**Table of band gap, formation energy, mean nearest-neighbour distance and density for crystals that contain lutetium**

The table lists the band gap, formation energy, mean nearest-neighbour distance and density of 15 crystals that contain lutetium, calculated with PBE in the unnamed plane-wave code.

\begin{tabular}{lrrrr}
\hline
crystal & band gap (eV) & formation energy (eV/atom) & mean nearest-neighbour distance (Å) & density (g/cm³) \\
\hline
La2LuAl3O9 (P-3m1) & 3.349 & -3.1863 & 2.036 & 7.0 \\
LuVO4 (I4\_1/amd) & 2.897 & -2.9864 & 1.810 & 6.1 \\
LuZrAu2Pt2 (Cm) & 0.000 & -0.9224 & 2.844 & 15.3 \\
Lu5Sc3Te (P-62m) & 0.000 & -0.2467 & 3.174 & 7.7 \\
LuSc7Te (P-6) & 0.000 & -0.2653 & 3.066 & 4.6 \\
NaLuAg8Sb4 (C2/m) & 0.000 & -0.1649 & 2.898 & 8.4 \\
LuAuSeS (I4\_1md) & 0.000 & -1.0120 & 2.711 & 8.7 \\
SmLuIn2 (Heusler) & 0.000 & -0.4269 & 3.294 & 8.4 \\
Lu4SeS3 (Pm-3m) & 0.000 & -1.7245 & 2.726 & 9.0 \\
LuTaP2Cl2 (R-3m) & 0.000 & -0.5236 & 2.578 & 6.3 \\
Lu2Ga8Fe (P4/mmm) & 0.000 & -0.4108 & 2.733 & 8.3 \\
LuZrAu3Pt (Cm) & 0.000 & -0.8582 & 2.863 & 15.1 \\
LuZrAu4 (C2/m) & 0.000 & -0.7457 & 2.936 & 14.8 \\
Lu4Se3S (Pm-3m) & 0.000 & -1.5786 & 2.789 & 9.3 \\
LuAgSO (I-4m2) & 0.000 & -1.4636 & 2.455 & 7.8 \\
\hline
\end{tabular}

On the whole, the formation energy is higher where the mean nearest-neighbour distance is larger. The tendency does not hold for SmLuIn2 and NaLuAg8Sb4: SmLuIn2 has the larger mean nearest-neighbour distance, 3.294 Å against 2.898 Å, but a lower formation energy, −0.4269 eV/atom against −0.1649 eV/atom. At the top of the range of formation energy is NaLuAg8Sb4 with −0.1649 eV/atom. At the bottom is La2LuAl3O9 with −3.1863 eV/atom.

As a rule, PBE tends to give smaller band gaps than those found by measurement.